### Formation energies for a set of crystals of space group R3m that contain carbon

For 13 crystals of space group R3m that contain carbon, the formation energies were computed with PBEsol, using Quantum ESPRESSO. The results are given in the table. The mean atomic mass in the table is not a result of the calculations. It follows directly from the formula.

| crystal | formation energy (eV/atom) | mean atomic mass (u) |
|---|---|---|
| NbSi6C7 | -0.1433 | 24.68 |
| HfTi4C2N3 | -1.5555 | 43.60 |
| ZrTaCN | -1.2448 | 74.55 |
| Ge5Sn4C | 0.4028 | 85.00 |
| TiNbCN | -1.2249 | 41.70 |
| Nb2Ge3C5 | 0.4077 | 46.38 |
| NbSi3C4 | -0.0426 | 28.15 |
| Sn2C3 | 1.2973 | 54.69 |
| SiSn2C2 | 1.0081 | 57.91 |
| HfNbCN | -1.2541 | 74.35 |
| HfTaCN | -1.2601 | 96.36 |
| ZrNbCN | -1.2334 | 52.54 |
| Zr2Hf3C4N | -1.2119 | 78.00 |

The mean atomic mass and the formation energy do not appear to be related in any clear way for these crystals. Of all the crystals listed, Sn2C3 has the highest formation energy, at 1.2973 eV/atom. The lowest value belongs to HfTi4C2N3, at -1.5555 eV/atom.